Below are r2SCAN values of mean nearest-neighbour distance and density of states near the Fermi level for 11 films with (010) faces that contain tungsten, obtained with the unnamed code.

| crystal | crystal structure | film | mean nearest-neighbour distance (Å) | DOS within 0.2 eV of the Fermi level (states/eV per atom) |
|---|---|---|---|---|
| HfWO4(010) | Pmn2_1 | 9.8 Å | 1.957 | 0.3 |
| Nb2WCN2(010) | Amm2 | 8.8 Å | 2.140 | 0.4 |
| NbWO4(010) | Cmmm | 14.1 Å | 1.960 | 0.4 |
| WP2(010) | C2/m | 6.3 Å | 2.379 | 0.5 |
| W2Si3Ge(010) | Amm2 | 6.9 Å | 2.520 | 0.6 |
| W3Mo(010) | Cmmm | 9.0 Å | 2.673 | 0.7 |
| VW3(010) | Cmmm | 11.1 Å | 2.654 | 0.7 |
| TiWO4(010) | Cmmm | 6.9 Å | 1.922 | 0.7 |
| NbWMo2(010) | Cmm2 | 9.1 Å | 2.694 | 0.7 |
| TaW6(010) | Fmmm | 6.7 Å | 2.705 | 0.8 |
| TiW7(010) | Cmmm | 8.9 Å | 2.690 | 0.8 |

TaW6(010) has the largest mean nearest-neighbour distance (2.705 Å), TiWO4(010) the smallest (1.922 Å). Crystals with a higher density of states near the Fermi level mostly have a larger mean nearest-neighbour distance as well. One departure: TiWO4(010) exceeds WP2(010) in density of states near the Fermi level (0.7 states/eV per atom against 0.5 states/eV per atom), while its mean nearest-neighbour distance of 1.922 Å is smaller than the 2.379 Å of WP2(010).